Using PBE as implemented in GPAW, the minimum direct gap and electron affinity were calculated for 10 films with (010) faces. The results are shown below. The atomic positions and cell shapes come from an earlier relaxation with PBEsol.

| crystal | crystal structure | film | minimum direct gap (eV) | electron affinity (eV) |
|---|---|---|---|---|
| GaAlN2(010) | Pmc2_1 | 16.3 Å | 2.531 | 3.40 |
| Hf2In2O7(010) | C2/m | 4.5 Å | 2.487 | 4.05 |
| SiGeO4(010) | Cmmm | 15.3 Å | 2.351 | 5.33 |
| Al3SbAsP(010) | Cm | 4.1 Å | 1.988 | 3.55 |
| GaInAsP(010) | Cm | 8.1 Å | 1.438 | 3.84 |
| GaCuSeS(010) | Cc | 7.7 Å | 1.320 | 3.91 |
| ScAlIn2N4(010) | – | 9 Å, Al at the surface | 1.096 | 3.90 |
| Sc2Ge2Te3Se2(010) | Cm | 8.5 Å | 0.955 | 3.75 |
| Si5Ge(010) | Imm2 | 17.4 Å, H-capped | 0.814 | 3.73 |
| Hg2SeS(010) | Cm | 10.6 Å | 0.753 | 4.66 |

The largest minimum direct gap in the table is that of GaAlN2(010), at 2.531 eV. At the other end stands Hg2SeS(010), with 0.753 eV. In this table, the electron affinity and the minimum direct gap show no clear relation. The 3 crystals that contain selenium have a mean minimum direct gap of 1.009 eV. The others have a mean of 1.815 eV.